Crystals of space group Cm that contain selenium and their calculated mean nearest-neighbour distance, shear modulus and density

For 8 crystals of space group Cm that contain selenium, the mean nearest-neighbour distance, shear modulus and density were obtained from MACE-MPA-0+D3(BJ) calculations carried out in MACE 0.3.16, and the results are compiled below.

| crystal | mean nearest-neighbour distance (Å) | shear modulus (GPa) | density (g/cm³) |
|---|---|---|---|
| In6Te2Se3S | 2.6610 | 12.59 | 5.34 |
| Sn4Se3S5 | 2.6106 | 22.80 | 5.16 |
| Mg6Te5Se | 2.7078 | 12.35 | 3.76 |
| Ga3TeSe2 | 2.4753 | 19.74 | 5.26 |
| WSeS | 2.4568 | 40.66 | 8.58 |
| In8Se7S | 2.6362 | 14.63 | 5.24 |
| Hf3Se2S4 | 2.5564 | 25.51 | 6.78 |
| Bi2Sb2Te4SeS | 2.9561 | 17.45 | 7.04 |

The shear moduli range from 12.35 GPa for Mg6Te5Se to 40.66 GPa for WSeS. As a general tendency, crystals whose shear modulus is higher have a smaller mean nearest-neighbour distance.

This tendency is not followed by Bi2Sb2Te4SeS and In6Te2Se3S. Although the shear modulus of Bi2Sb2Te4SeS is higher (17.45 GPa against 12.59 GPa), its mean nearest-neighbour distance of 2.9561 Å is larger than the 2.6610 Å of In6Te2Se3S. The mean shear modulus is 15.53 GPa for the 4 members that contain tellurium and 25.90 GPa for the remainder of the set.